# Transverse speed of sound, longitudinal speed of sound and density for a set of crystals that contain cobalt

The following table summarises the transverse speed of sound, longitudinal speed of sound and density obtained so far for 8 crystals that contain cobalt. Every value comes from a calculation with MACE-MPA-0, run in MACE.

```
crystal       structure  transverse speed of sound (km/s)  longitudinal speed of sound (km/s)  density (g/cm³)
TiVCo6N2          Fm-3m                              3.95                                 7.2             7.71
FeCoNi2           I-4m2                              3.31                                 6.1             8.59
ZnCo3N            Pm-3m                              3.29                                 6.4             8.19
In2CoNi          P4/mmm                              2.25                                 4.5             9.34
CoNi2Ru2Si10       Imm2                              2.35                                 6.3             5.18
Co3Rh              Cmmm                              3.41                                 6.1             9.67
TiAl3Co3W          R-3m                              2.97                                 5.7             7.72
Fe2Co3Pt           Cmmm                              2.16                                 5.0            10.79
```

The transverse speed of sound ranges from 2.16 km/s for Fe2Co3Pt up to 3.95 km/s for TiVCo6N2. The table suggests that a higher longitudinal speed of sound goes, more often than not, with a higher transverse speed of sound. The comparison between ZnCo3N and Co3Rh runs the other way. Although the longitudinal speed of sound of ZnCo3N is higher, at 6.4 km/s against 6.1 km/s, its transverse speed of sound is lower, at 3.29 km/s against 3.41 km/s. Although the longitudinal speed of sound of ZnCo3N (6.4 km/s) is very close to that of CoNi2Ru2Si10 (6.3 km/s), the two differ clearly in transverse speed of sound, with 3.29 km/s against 2.35 km/s.